**Crystals that contain arsenic: band gaps**

We start from a table of 13 crystals that contain arsenic. The columns give the band gaps, which were obtained from PBEsol calculations run in CP2K. The atomic positions and cell shapes were taken from a relaxation with LDA. The mean atomic mass is not a result of the calculations. It follows directly from the chemical formula. The band gaps here come from PBEsol, which usually gives values smaller than measured.

```
crystal             band gap (eV)  mean atomic mass (u)
Ba2SbAsS6 (Fm-3m)            0.00                    66
HfTiOs2As2 (Amm2)            0.00                   126
RbKRe4As4 (C2/m)             0.00                   117
NbAs2 (C2/m)                 0.00                    81
AlGaInAs3 (Pmm2)             0.56                    73
Ba3Sn2As4 (P2_1/c)           0.58                   105
AlGaInAs3 (Pmn2_1)           0.59                    73
AlGaInAs3 (Cm)               0.63                    73
Ga2AsP (P3m1)                0.64                    61
AlGa4As3P2 (R3m)             0.92                    59
Al3Sb2As (Imm2)              0.92                    67
Al2Ga2As3P (R3m)             1.17                    56
Al3As2P (I-4m2)              1.29                    44
```

As a rule, a larger band gap tends to come with a lower mean atomic mass in this table, though not in every case. A departure from this is found for Ba3Sn2As4 and Ba2SbAsS6. Although the band gap of Ba3Sn2As4 is larger (0.58 eV versus 0.00 eV), its mean atomic mass is higher (105 u versus 66 u). The mean band gap is 0.87 eV for the 7 crystals that contain aluminium and 0.20 eV for those that do not.